Calculations with PBE in FLEUR give the density of states near the Fermi level and Fermi velocity of the 7 crystals of space group F-43m that contain lead shown in the table. These calculations start from structures relaxed with PBEsol. The mean atomic mass column is derived from the formula of each crystal, not calculated. These results say nothing about whether each crystal can be made, and some of the crystals are known only from calculations.

| crystal | DOS within 0.2 eV of the Fermi level (states/eV per atom) | mean Fermi velocity (×10⁵ m/s) | mean atomic mass (u) |
|---|---|---|---|
| Zn2HgPb | 0.41 | 11.09 | 135 |
| Li2AgPb | 0.26 | 10.22 | 82 |
| InCdPtPb | 0.51 | 9.58 | 157 |
| NaInPtPb | 0.34 | 8.69 | 135 |
| LiInPtPb | 0.33 | 8.58 | 131 |
| InCuPtPb | 0.54 | 7.66 | 145 |
| CaLiPb2 | 0.44 | 6.11 | 115 |

Of all entries, InCuPtPb has the highest density of states near the Fermi level (0.54 states/eV per atom) and Li2AgPb the lowest (0.26 states/eV per atom). As a rule, though not without exception, a crystal with a higher mean atomic mass also has a higher density of states near the Fermi level.

An exception: NaInPtPb has a higher mean atomic mass than CaLiPb2 (135 u and 115 u), but the density of states near the Fermi level of NaInPtPb, 0.34 states/eV per atom, is lower than that of CaLiPb2, 0.44 states/eV per atom. Averaged over the 3 crystals that contain lithium, the density of states near the Fermi level is 0.34 states/eV per atom, compared with 0.45 states/eV per atom for the remaining crystals.